We calculated the maximum atomic spin moment and maximum gap near the Fermi level of 15 point defects in crystals that contain aluminium with WC, using GPAW. The results are collected in the table. The crystal structures had been relaxed with PBEsol before these calculations.

| crystal | crystal structure | defect | max. spin moment of an atom (μB) | max. gap near the Fermi level (eV) |
|---|---|---|---|---|
| LiAlO2 | R-3m | P-doped, −0.75% biaxial strain in the (0001) plane, cell of 28 atoms | 0.261 | 4.20 |
| Al3GaO6 | R3 | Cd-doped, cell of 40 atoms | 0.102 | 4.07 |
| AlPO4 | I-4 | P vacancy, −1% biaxial strain in the (001) plane, cell of 47 atoms | 0.756 | 3.39 |
| ScAl2GaO6 | R3 | Sn-doped, cell of 40 atoms | 0.250 | 2.99 |
| Al4Bi2O9 | Pbam | Bi vacancy, cell of 29 atoms | 0.290 | 2.98 |
| CsAlO2 | Fd-3m | Sn-doped, cell of 32 atoms | 0.161 | 2.78 |
| AlN | wurtzite | N interstitial, −0.5% biaxial strain in the (0001) plane, cell of 37 atoms | 0.221 | 2.08 |
| Al2Ga3InN6 | P3m1 | N vacancy (site 1 of 6), cell of 35 atoms | 0.114 | 1.89 |
| AlGaCu2O4 | P-3m1 | Ga vacancy, cell of 31 atoms | 0.197 | 1.49 |
| GaAlP2 | P3m1 | Al vacancy, cell of 35 atoms | 0.151 | 1.33 |
| GaAlN2 | P3m1 | Ga interstitial, cell of 37 atoms | 0.136 | 1.32 |
| Al2TeSe | – | Sb-doped, sheet, cell of 36 atoms | 0.184 | 1.23 |
| Al4GaP5 | Cm | P vacancy (site 2 of 5), cell of 29 atoms | 0.113 | 1.01 |
| Al2Cd3SnO8 | Cm | Cd vacancy (site 2 of 3), cell of 27 atoms | 0.174 | 0.89 |
| Al3Ga3As4P2 | P3m1 | Ti-doped, cell of 36 atoms | 0.603 | 0.29 |

The maximum gap near the Fermi level did not follow the maximum atomic spin moment in any clear way here. The largest maximum gap near the Fermi level in the table was found for P-doped LiAlO2, at 4.20 eV. The smallest maximum gap near the Fermi level was that of Ti-doped Al3Ga3As4P2, at 0.29 eV. We split the table into the 8 crystals that contain oxygen and the rest. Their mean maximum gaps near the Fermi level were 2.85 eV and 1.31 eV.